Table of formation energy and mean nearest-neighbour distance: crystals that contain aluminium

For 14 crystals that contain aluminium, formation energy and mean nearest-neighbour distance were calculated with PET-OMAD-S, using UPET. The table gives the results. The formula alone gives the mean atomic mass. It is not an output of the calculations.

| crystal | structure | formation energy (eV/atom) | mean atomic mass (u) | mean nearest-neighbour distance (Å) |
|---|---|---|---|---|
| Al2GaN3 | Cm | −1.197 | 27.62 | 1.901 |
| Sc2AlGaIn2N6 | Cm | −0.924 | 41.69 | 1.986 |
| YAlInN3 | Imm2 | −0.865 | 45.45 | 2.174 |
| Al2Ag2SeS3 | C2 | −0.710 | 55.61 | 2.340 |
| AlCuPt2 | P4/mmm | −0.709 | 120.17 | 2.637 |
| Al6Cu3Ir | P3m1 | −0.382 | 54.48 | 2.460 |
| Al2Ga2InAs4P | Cm | −0.341 | 63.89 | 2.439 |
| AlIn4P5 | Imm2 | −0.271 | 64.11 | 2.472 |
| Al3Mo | I4/mmm | −0.255 | 44.22 | 2.677 |
| Al2SbAs | F-43m | −0.241 | 62.66 | 2.529 |
| Al2GaInBP5 | R3m | −0.238 | 40.42 | 2.266 |
| Al3In2As4N | R3m | −0.223 | 62.43 | 2.345 |
| Mg3Al | P6_3/mmc | 0.013 | 24.97 | 3.030 |
| AlGa2Bi3 | P-3m1 | 0.133 | 132.23 | 2.974 |

The table shows a tendency: a larger mean nearest-neighbour distance goes mostly with a higher formation energy. AlCuPt2 and Al2GaInBP5 go against this. AlCuPt2 has the larger mean nearest-neighbour distance (2.637 Å against 2.266 Å), yet its formation energy is lower: −0.709 eV/atom against −0.238 eV/atom. The same break shows for AlIn4P5 against Al3In2As4N. With the larger mean nearest-neighbour distance, 2.472 Å against 2.345 Å, AlIn4P5 still has a formation energy that is lower, −0.271 eV/atom against −0.223 eV/atom. The mean nearest-neighbour distance ranges from 1.901 Å for Al2GaN3 to 3.030 Å for Mg3Al.